### Volume per atom and density of crystals that contain oxygen

We calculated the volume per atom and density of 14 crystals that contain oxygen with MACE-MPA-0, using MACE 0.3.16. The results are listed below. The column for mean atomic mass comes from the formula, not from the calculations.

```
crystal,structure,volume per atom (Å³),mean atomic mass (u),density (g/cm³)
ZrHfSe2O2,Pmm2,20.357,76.61,6.249
BaMgZrHfO6,Pmmm,14.360,52.73,6.098
CrW3O12,Cm,14.188,49.72,5.819
Sr2ZnMoO6,Fm-3m,12.959,43.26,5.543
WMoO6,P4/nmm,14.557,46.97,5.358
YZrNO2,Pmma,14.250,45.23,5.270
ScGaCu2O4,P2/m,12.332,38.22,5.146
ZrTiO4,P2_12_12,11.782,33.85,4.770
GeO,Cmce,15.655,44.31,4.700
CuGeO2,P4/nmm,14.932,42.04,4.676
YScO3,Pmm2,14.429,36.37,4.186
Mg3MnO4,Pm-3m,10.275,23.98,3.876
HfSnO4,I-4,28.613,60.20,3.494
SiP2O7,P2_1/c,9.766,20.20,3.435
```

The volume per atom is largest for HfSnO4, at 28.613 Å³, and smallest for SiP2O7, at 9.766 Å³. Compared pair by pair, the crystal whose volume per atom is larger usually has the higher mean atomic mass too.

CuGeO2 and CrW3O12 go against this tendency. CuGeO2 has the larger volume per atom (14.932 Å³ against 14.188 Å³), yet its mean atomic mass is lower: 42.04 u against 49.72 u. GeO and BaMgZrHfO6 also go against the tendency. With 15.655 Å³, GeO has a larger volume per atom than BaMgZrHfO6 with 14.360 Å³. Its mean atomic mass is nevertheless lower: 44.31 u against 52.73 u. The 3 crystals that contain hafnium have a mean volume per atom of 21.110 Å³, the others a mean of 13.193 Å³.